Crystals with the cubic perovskite structure and their Poisson's ratio, effective electron mass and transverse speed of sound

Let's start with the table. It has 8 crystals with the cubic perovskite structure, and the Poisson's ratio, effective electron mass and transverse speed of sound for each come from calculations with LDA in GPAW 26.7.0.

| crystal | Poisson's ratio | electron mass (mₑ) | transverse speed of sound (km/s) |
|---|---|---|---|
| BaZrO3 | 0.2491 | 0.461 | 4.04 |
| HfSnO3 | 0.2977 | 0.241 | 3.26 |
| CaTiO3 | 0.2611 | 0.505 | 5.35 |
| CsPbBr3 | 0.3332 | 0.162 | 1.38 |
| CsPbI3 | 0.3207 | 0.126 | 1.27 |
| RbNiF3 | 0.2882 | 2.213 | 3.10 |
| RbPbI3 | 0.3306 | 0.125 | 1.25 |
| CsPbCl3 | 0.3375 | 0.218 | 1.56 |

The transverse speed of sound spans from 1.25 km/s for RbPbI3 up to 5.35 km/s for CaTiO3. Now compare effective electron mass with transverse speed of sound: crystals with a larger effective electron mass mostly have a higher transverse speed of sound too. Against the trend, RbNiF3 has a larger effective electron mass than BaZrO3, 2.213 mₑ against 0.461 mₑ, and a transverse speed of sound that is lower, 3.10 km/s against 4.04 km/s. Now follow one series down a group of the periodic table: CsPbCl3 1.56 km/s, CsPbBr3 1.38 km/s, CsPbI3 1.27 km/s. The transverse speed of sound goes down at each step. For the transverse speed of sound, the 4 crystals that contain lead give a mean of 1.36 km/s, and all the others a mean of 3.94 km/s.